Here we collect calculated minimum direct gap and mean nearest-neighbour distance for 11 crystals that contain antimony. The calculations used LDA and were run in CP2K. Unlike the other columns, the mean atomic mass follows from the chemical formula and needs no calculation.

| crystal | mean atomic mass (u) | minimum direct gap (eV) | mean nearest-neighbour distance (Å) |
|---|---|---|---|
| SbSI (Pnma) | 94 | 1.508 | 2.71 |
| BiSbO4 (Cmmm) | 66 | 1.605 | 2.06 |
| SbAsTe2S (R3m) | 97 | 0.358 | 2.82 |
| Al3InSb4 (Pmm2) | 85 | 1.092 | 2.70 |
| B2SbAs (Pm) | 55 | 0.860 | 2.10 |
| Al2SbP (P-4m2) | 52 | 0.594 | 2.45 |
| AlGaInSb3 (Imm2) | 96 | 0.287 | 2.67 |
| Ca6BiSbN2 (Fm-3m) | 60 | 0.204 | 2.59 |
| AlGaSbAs (P3m1) | 73 | 0.334 | 2.49 |
| Al3InSb4 (Amm2) | 85 | 0.854 | 2.66 |
| Al2GaSbP2 (P3m1) | 51 | 0.628 | 2.39 |

The minimum direct gap ranges from 0.204 eV for Ca6BiSbN2 to 1.605 eV for BiSbO4. We see no clear trend connecting the mean nearest-neighbour distance to the minimum direct gap here.

B2SbAs and Al3InSb4 (Amm2) have nearly the same minimum direct gap (0.860 eV and 0.854 eV) but clearly different mean nearest-neighbour distances: 2.10 Å and 2.66 Å. Of the crystals in the table, 3 contain gallium. Their mean minimum direct gap is 0.416 eV, while the others average 0.884 eV.